Maximum shift of a host atom and outward shift of the neighbours in point defects in crystals that contain oxygen

Below are maximum shift of a host atom and outward shift of the neighbours for 13 point defects in crystals that contain oxygen. All values come from PET-OMat-S calculations run in UPET 0.3.1.

| crystal | crystal structure | defect | max. shift of a host atom (Å) | mean outward shift of neighbours (Å) |
|---|---|---|---|---|
| PbBiSbO6 | P312 | O vacancy, cell of 26 atoms | 0.50 | 0.092 |
| LiAl10CuO16 | P2/m | Al vacancy (site 2 of 5), cell of 27 atoms | 0.24 | 0.191 |
| NaHO | P2_1/m | O vacancy, cell of 23 atoms | 0.91 | -0.885 |
| ZrSiO4 | I4_1/amd | Zr vacancy, cell of 35 atoms | 0.19 | 0.141 |
| ZrHfGe2O8 | I-4 | Hf-on-Ge antisite (site 2 of 2), cell of 24 atoms | 0.18 | 0.174 |
| TaVRe2O8 | Cmmm | V-on-Re antisite, cell of 24 atoms | 0.12 | 0.039 |
| SiGe3O8 | P2/m | Ge vacancy (site 2 of 2), cell of 47 atoms | 0.08 | 0.054 |
| CaZnO2 | P3m1 | Ca-on-Zn antisite (site 2 of 3), cell of 36 atoms | 0.26 | 0.205 |
| GaCuW2O8 | P2 | Cu-on-W antisite (6-fold site), cell of 24 atoms | 0.17 | 0.095 |
| MgZn4O5 | I-4 | Mg-on-Zn antisite, cell of 40 atoms | 0.02 | -0.017 |
| ScNbSi2O8 | I-4m2 | Nb-on-Si antisite (site 1 of 2), cell of 36 atoms | 0.22 | 0.175 |
| SrBi2O6 | P-31m | Bi vacancy, cell of 26 atoms | 0.94 | 0.012 |
| MgZn3O4 | R3m | Zn-on-Mg antisite, cell of 32 atoms | 0.02 | 0.019 |

The largest outward shift of the neighbours belongs to the Ca-on-Zn antisite in CaZnO2 with 0.205 Å, the smallest outward shift of the neighbours to the O vacancy in NaHO with -0.885 Å. Across these crystals, the maximum shift of a host atom varies without a clear dependence on the outward shift of the neighbours.